## Calculated band gap, density of states near the Fermi level and surface energy for films with (11-20) faces

The table below lists the band gap, density of states near the Fermi level and surface energy of 12 films with (11-20) faces, calculated with PBEsol in CP2K 2026.2.

| crystal | crystal structure | film | band gap (eV) | DOS within 0.2 eV of the Fermi level (states/eV per atom) | surface energy (J/m²) |
|---|---|---|---|---|---|
| VGe2Sb(11-20) | R3m | 5.4 Å | 0.00 | 0.501 | 0.63 |
| TiMoC(11-20) | P3m1 | 4.5 Å | 0.00 | 0.808 | 3.31 |
| NbVCO(11-20) | R3m | 4.6 Å | 0.00 | 0.604 | 2.71 |
| AlB2AsP2(11-20) | P3m1 | 5.0 Å | 0.00 | 0.386 | 0.96 |
| VReB4(11-20) | P-6m2 | 4.3 Å | 0.00 | 0.632 | 3.75 |
| Sr2AgPtAs2(11-20) | P-6m2 | 6.5 Å | 0.00 | 0.736 | 1.02 |
| ZrHf3N4(11-20) | R-3m | 6.4 Å | 0.00 | 0.424 | 3.12 |
| TaNb2N3(11-20) | P-6m2 | 8.8 Å | 0.00 | 0.533 | 3.38 |
| NiAs(11-20) | NiAs type | 11.0 Å | 0.00 | 0.635 | 1.19 |
| YSc2(11-20) | R-3m | 6.7 Å | 0.00 | 1.998 | 1.22 |
| AuSn(11-20) | NiAs type | 6.5 Å | 0.00 | 0.693 | 0.83 |
| NbN(11-20) | WC type | 7.4 Å | 0.00 | 0.547 | 3.21 |

The surface energy ranges from 0.63 J/m² for VGe2Sb(11-20) up to 3.75 J/m² for VReB4(11-20). Knowing the density of states near the Fermi level of a crystal in this table tells you little about its surface energy. Although the density of states near the Fermi level is almost the same for VReB4(11-20) and NiAs(11-20), at 0.632 states/eV per atom and 0.635 states/eV per atom, the surface energy differs clearly: 3.75 J/m² against 1.19 J/m². On average, the surface energy comes to 3.24 J/m² for the 3 crystals that contain nitrogen and to 1.74 J/m² for the remaining ones.